Here we list band gaps for 14 crystals that contain sulfur. The calculations used PBE and were run in GPAW 26.7.0. Unlike the other values, the mean atomic mass does not come from the calculations. It is fixed by the formula.

| crystal | band gap (eV) | mean atomic mass (u) |
|---|---|---|
| SnPb4TeSeS3 (Imm2) | 0.198 | 125 |
| Cr2FeSe2S2 (C2/m) | 0.000 | 55 |
| NiS (wurtzite) | 0.000 | 45 |
| Cd5Se4S (I-4m2) | 0.581 | 91 |
| Ba2ZrVS6 (P-3m1) | 0.000 | 61 |
| LiNbS2 (P6_3/mmc) | 0.692 | 41 |
| Ni2TeS (P-6m2) | 0.000 | 69 |
| Zr2As2S (P-3m1) | 0.231 | 73 |
| MnFeCoS4 (Imma) | 0.000 | 43 |
| MgZn2HgS4 (P3m1) | 0.966 | 60 |
| Al2S3 (Cc) | 2.784 | 30 |
| Ga2Tl2Te3S (Cmcm) | 0.550 | 120 |
| NaScTeS (P2_1/m) | 0.647 | 57 |
| In4SeS5 (C2) | 0.000 | 70 |

The mean atomic mass does not follow the band gap in any clear way in these data.

These calculations do not show whether all of these crystals can be made. Some exist only on paper.